Calculated mean nearest-neighbour distance and surface energy of films that contain magnesium

The table lists the mean nearest-neighbour distance and surface energy of 9 films that contain magnesium, calculated with r2SCAN+D3(BJ) in the unnamed plane-wave code.

\begin{tabular}{lrrrr}
\hline
crystal & crystal structure & film & mean nearest-neighbour distance (Å) & surface energy (J/m²) \\
\hline
Li2Mg(100) & Cmcm & 4.9 Å & 3.008 & 0.6 \\
MgHgTe2(110) & I-42d & 11.4 Å & 2.761 & 0.4 \\
MgZnHgTe3(100) & Imm2 & 11.2 Å & 2.695 & 0.4 \\
Mg2SnS3(10-10) & P-3m1 & 9.8 Å & 2.479 & 0.9 \\
Mg3N2(11-20) & R-3c & 10.8 Å & 2.042 & 2.0 \\
MgZn2N2(11-20) & P-3m1 & 5.0 Å & 2.035 & 2.2 \\
MgMoN2(11-20) & P6\_3/mmc & 5.8 Å & 1.982 & 3.8 \\
MgGeN2(11-20) & P3m1 & 6.5 Å & 1.841 & 1.5 \\
Mg3RuC4(100) & Immm & 5.1 Å & 1.778 & 1.6 \\
\hline
\end{tabular}

Crystals with a larger mean nearest-neighbour distance tend to have a lower surface energy. An exception is Mg3N2(11-20): its mean nearest-neighbour distance is larger than that of MgGeN2(11-20) (2.042 Å against 1.841 Å), yet its surface energy is higher (2.0 J/m² against 1.5 J/m²). Of the crystals listed, Li2Mg(100) has the largest mean nearest-neighbour distance, at 3.008 Å, and Mg3RuC4(100) the smallest mean nearest-neighbour distance, at 1.778 Å.